**Crystals that contain molybdenum: band gap, effective hole mass and effective electron mass**

Using PBE in FLEUR, we obtained the band gap, effective hole mass and effective electron mass of 6 crystals that contain molybdenum. The table shows them. We used structures relaxed with PBE+D3(BJ). The mean atomic mass is not a calculated result. It follows from the formula.

| crystal | mean atomic mass (u) | band gap (eV) | hole mass (mₑ) | electron mass (mₑ) |
|---|---|---|---|---|
| MoTeSe (P6_3mc) | 100.84 | 0.557 | 1.084 | 0.49 |
| MoTeS (R3m) | 85.20 | 0.354 | 0.853 | 0.56 |
| MoS2 (P6_3/mmc) | 53.36 | 0.764 | 0.706 | 0.57 |
| MoTeSe (R3m) | 100.84 | 0.566 | 1.057 | 0.49 |
| MoSeS (P6_3mc) | 68.99 | 0.676 | 0.788 | 0.54 |
| MoAsBr (R3m) | 83.59 | 0.420 | 1.143 | 0.46 |

The effective electron mass is largest for MoS2, at 0.57 mₑ, and smallest for MoAsBr, at 0.46 mₑ. Effective electron mass and effective hole mass mostly run in opposite directions. A larger effective electron mass usually comes with a smaller effective hole mass. Compare MoTeS with MoSeS. The effective electron mass of MoTeS is larger, at 0.56 mₑ against 0.54 mₑ. But its effective hole mass is larger, at 0.853 mₑ against 0.788 mₑ.